Below are 9 crystals that contain nitrogen. Their band gaps come from PBEsol+D3(BJ) calculations run in VASP. All structures used here come from an earlier relaxation with PBEsol. The mean atomic mass is read off the formula, so it does not depend on the calculations.

| crystal | band gap (eV) | mean atomic mass (u) |
|---|---|---|
| AlN (wurtzite) | 4.052 | 20.5 |
| AlBN2 (P3m1) | 4.043 | 16.5 |
| Ag2SeC2SN2 (Pm) | 1.912 | 47.4 |
| Ga5InN6 (Cm) | 1.252 | 45.6 |
| ZnSiN2 (P3m1) | 0.734 | 30.4 |
| In2AsN (P3m1) | 0.000 | 79.6 |
| AlB3AsN3 (P3m1) | 0.000 | 22.0 |
| Cd2NF (R-3m) | 0.000 | 64.5 |
| InTlN2 (P3m1) | 0.000 | 86.8 |

Sorting by band gap roughly sorts by mean atomic mass as well, but in the opposite direction. Compare Ag2SeC2SN2 and AlB3AsN3: the band gap is 1.912 eV for Ag2SeC2SN2 and 0.000 eV for AlB3AsN3, while the mean atomic mass is 47.4 u and 22.0 u. So here the larger band gap goes with the higher mean atomic mass. The 3 crystals that contain aluminium have a mean band gap of 2.698 eV, the others one of 0.650 eV. Measured band gaps are usually larger than those calculated with PBEsol+D3(BJ).